For 6 crystals that contain oxygen, the static permittivity, electronic permittivity, volume per atom and maximum zone-centre phonon frequency without LO shift given here were calculated with PBEsol, using VASP.

```
crystal    structure  static relative permittivity  electronic relative permittivity  volume per atom (Å³)  max. phonon at Γ, no LO shift (cm⁻¹)
NaCO2         P2_1/c                           5.7                               2.4                  11.9                                  1642
BaSO4           Cmcm                           7.0                               2.6                  16.6                                  1077
SrHfO3          Cmcm                          36.6                               4.4                  13.4                                   822
Al2O3           C2/m                           8.8                               3.2                   9.4                                   819
ZrZnO3           R3c                          32.0                               5.0                  11.6                                   728
Mg2ZnCdO4       C2/m                          20.5                               4.4                  10.4                                   538
```

Taken as a whole, the data suggest that a larger volume per atom is usually accompanied by a higher maximum zone-centre phonon frequency without LO shift. BaSO4 and NaCO2 illustrate that the relation is not strict: BaSO4 has the larger volume per atom of the two (16.6 Å³ against 11.9 Å³), yet the lower maximum zone-centre phonon frequency without LO shift (1077 cm⁻¹ against 1642 cm⁻¹). The largest volume per atom in the table belongs to BaSO4 (16.6 Å³), the smallest to Al2O3 (9.4 Å³).